For 16 crystals of space group P4/mmm, the density and mean nearest-neighbour distance were computed at the MACE-MPA-0 level with MACE. The table gives the results. No calculation was needed for the mean atomic mass, which follows from the formula.

```
crystal    density (g/cm³)  mean nearest-neighbour distance (Å)  mean atomic mass (u)
HfCo2Si              10.28                               2.4982                  81.1
MnFeCo2               8.10                               2.4690                  57.2
Zr3HfS8               4.81                               2.7018                  59.1
CsPbBrCl2             4.09                               3.1378                  98.2
MgZr2PbO6             5.84                               2.2361                  51.0
LaBi2BrO4             7.65                               2.4667                  87.6
Sr2TiSnO6             5.59                               2.1516                  43.8
PrYH6                 5.13                               2.2943                  29.5
CdPd5As              10.28                               2.6117                 102.8
CdSn3O4               6.62                               2.3553                  66.6
LuMgNO                8.05                               2.2160                  57.3
Hf2MnNi              12.32                               2.7271                 117.7
YAlN2                 4.86                               2.2950                  36.0
In3Cu                 7.51                               2.9512                 102.0
FeCo6Pt7             15.47                               2.6662                 126.8
Ca2LiGaO4             3.70                               2.0645                  27.6
```

Of all entries, CsPbBrCl2 has the largest mean nearest-neighbour distance, 3.1378 Å, and Ca2LiGaO4 the smallest, 2.0645 Å. Crystals with a larger mean nearest-neighbour distance mostly have a higher mean atomic mass as well. CsPbBrCl2 and FeCo6Pt7 go against this tendency. CsPbBrCl2 has the larger mean nearest-neighbour distance (3.1378 Å against 2.6662 Å), yet its mean atomic mass, 98.2 u, is lower than that of FeCo6Pt7, 126.8 u. Likewise, Zr3HfS8 has a larger mean nearest-neighbour distance than LaBi2BrO4 (2.7018 Å against 2.4667 Å), and still its mean atomic mass is lower: 59.1 u for Zr3HfS8, 87.6 u for LaBi2BrO4. A similar mean nearest-neighbour distance does not guarantee a similar mean atomic mass. Zr3HfS8 and FeCo6Pt7 have mean nearest-neighbour distances of 2.7018 Å and 2.6662 Å but mean atomic masses of 59.1 u and 126.8 u.